# The electron affinity, minimum direct gap and ionisation energy of films with (110) faces

This table covers 13 films with (110) faces. Their electron affinity, minimum direct gap and ionisation energy were obtained from calculations with MS2 in GPAW. The geometries used here come from an earlier relaxation with PBE.

| crystal | crystal structure | film | electron affinity (eV) | minimum direct gap (eV) | ionisation energy (eV) |
|---|---|---|---|---|---|
| ZrSnSe4(110) | Imma | 8.2 Å | 5.5 | 0.591 | 6.076 |
| AlP(110) | zinc blende | 9.7 Å | 4.6 | 1.530 | 6.030 |
| AlAs(110) | zinc blende | 18.2 Å | 4.3 | 1.761 | 5.622 |
| PbTe(110) | rock salt | 11.6 Å | 4.3 | 0.518 | 4.726 |
| GaAs(110) | zinc blende | 22.4 Å | 4.2 | 0.896 | 5.102 |
| GaP(110) | zinc blende | 7.8 Å | 4.1 | 2.176 | 5.652 |
| AlCuTe2(110) | I-42d | 10.8 Å | 4.1 | 1.409 | 5.170 |
| Ga2SbP(110) | Pmn2_1 | 10.7 Å | 4.0 | 1.136 | 5.032 |
| ZnS(110) | zinc blende | 9.6 Å | 3.6 | 2.670 | 6.258 |
| LiGaS2(110) | I-42d | 10.0 Å | 3.4 | 3.168 | 6.557 |
| LiZnN(110) | half-Heusler | 10.4 Å | 3.2 | 0.525 | 3.760 |
| Cs2GeF6(110) | Fm-3m | 9.7 Å | 1.9 | 6.355 | 8.262 |
| KCl(110) | CsCl type | 16.3 Å | 0.9 | 4.827 | 5.774 |

Crystals with a higher ionisation energy generally have a larger minimum direct gap as well. ZrSnSe4(110) has a higher ionisation energy than AlAs(110) (6.076 eV against 5.622 eV), yet its minimum direct gap is smaller, at 0.591 eV against 1.761 eV.